**Calculated Fermi velocity and degree of spin polarisation near the Fermi level of crystals that contain palladium**

We begin with a table of 13 crystals that contain palladium and their Fermi velocity and degree of spin polarisation near the Fermi level. The values come from calculations with r2SCAN, carried out in VASP. Before these calculations, the structures had been relaxed with another method, PBEsol.

| crystal | mean Fermi velocity (×10⁵ m/s) | degree of spin polarisation (%) |
|---|---|---|
| FeCoPd2 (Heusler) | 2.10 | 90 |
| CoNi2Pd (P3m1) | 2.84 | 77 |
| MnFeNiPd (Pmm2) | 4.61 | 53 |
| Fe3Pd (P-6m2) | 2.79 | 71 |
| CoPd2Pt (P2/m) | 3.55 | 52 |
| CoPd (C2/m) | 3.47 | 72 |
| FeCoPd2 (P2/m) | 4.02 | 62 |
| CoNi2Pd (P2/m) | 3.26 | 70 |
| Ni2PdPt (R3m) | 3.84 | 58 |
| MnCoNiPd (Pmm2) | 4.53 | 45 |
| MnNiPdPt (Pmmm) | 4.74 | 21 |
| NiPd (P-3m1) | 2.50 | 74 |
| CoPd (WC type) | 3.70 | 72 |

If we compare the Fermi velocity with the degree of spin polarisation near the Fermi level, we see a general tendency for a higher Fermi velocity to come with a lower degree of spin polarisation near the Fermi level. We should not read too much into this tendency. For FeCoPd2 (P2/m) the Fermi velocity is 4.02 ×10⁵ m/s and for CoPd2Pt it is 3.55 ×10⁵ m/s, so FeCoPd2 (P2/m) has the higher Fermi velocity. Its degree of spin polarisation near the Fermi level, however, is higher, at 62 % against 52 %. CoPd (WC type) and CoNi2Pd (P2/m) also go against the tendency. CoPd (WC type) has the higher Fermi velocity of the two, 3.70 ×10⁵ m/s compared with 3.26 ×10⁵ m/s, but its degree of spin polarisation near the Fermi level of 72 % is higher than the 70 % of CoNi2Pd (P2/m). The 3 crystals that contain manganese have a mean degree of spin polarisation near the Fermi level of 40 %, while the others average 70 %. The degree of spin polarisation near the Fermi level of FeCoPd2 (Heusler), 90 %, is the highest in the table, while that of MnNiPdPt, 21 %, is the lowest.